Calculated values of the mean nearest-neighbour distance, formation energy and density are presented for 17 crystals that contain cadmium. The calculations were carried out with UPET 0.3.1 at the PET-OMat-S level.

```
crystal       structure  mean nearest-neighbour distance (Å)  formation energy (eV/atom)  density (g/cm³)
MgCd3          P6_3/mmc                                3.098                       −0.07              6.8
CdPbTeSe            R3m                                3.007                       −0.42              7.5
ZnCd2Ge           F-43m                                2.990                        0.17              7.3
CdPbTe2          Pmc2_1                                2.926                       −0.35              5.8
CdHg2Te3           Imm2                                2.878                       −0.26              6.7
CdPt3        Cu3Au type                                2.856                       −0.18             17.6
MgCd4Te5          I-4m2                                2.854                       −0.55              5.1
HfZnCd             Imma                                2.845                       −0.01             10.4
MgCd3Se4           Cmmm                                2.828                       −0.65              6.1
ZnCdSb4            F222                                2.802                        0.02              6.0
CdAg2SiTe4         Aem2                                2.671                       −0.13              5.5
CdAg2SnSe4         Ama2                                2.610                       −0.28              5.4
Zn6CdTe4Se3         R3m                                2.582                       −0.53              5.3
Mg2Cd5S7            R3m                                2.524                       −0.86              3.9
Ga2CdS4          spinel                                2.501                       −0.57              4.3
ZnCdSeS              Cm                                2.448                       −0.68              4.8
Cr12CdHgGe2        Fm-3                                2.220                        0.26              8.7
```

- A higher density is, for the most part, accompanied by a higher formation energy.
- One exception is CdPbTeSe relative to ZnCdSb4. The density is 7.5 g/cm³ for CdPbTeSe and 6.0 g/cm³ for ZnCdSb4, but the formation energy of CdPbTeSe, −0.42 eV/atom, is lower than the 0.02 eV/atom of ZnCdSb4.
- The tendency is broken too by CdPt3 relative to ZnCd2Ge: despite the higher density of CdPt3 (17.6 g/cm³, against 7.3 g/cm³ for ZnCd2Ge), the formation energy of CdPt3 (−0.18 eV/atom) is lower than that of ZnCd2Ge (0.17 eV/atom).
- The 3 crystals that contain sulfur have a mean formation energy of −0.70 eV/atom, compared with −0.21 eV/atom for the remainder.
- The formation energy is highest for Cr12CdHgGe2, at 0.26 eV/atom, and lowest for Mg2Cd5S7, at −0.86 eV/atom.
- For MgCd3Se4 and ZnCdSb4, the density differs only slightly (6.1 g/cm³ versus 6.0 g/cm³), while the formation energy differs clearly (−0.65 eV/atom versus 0.02 eV/atom).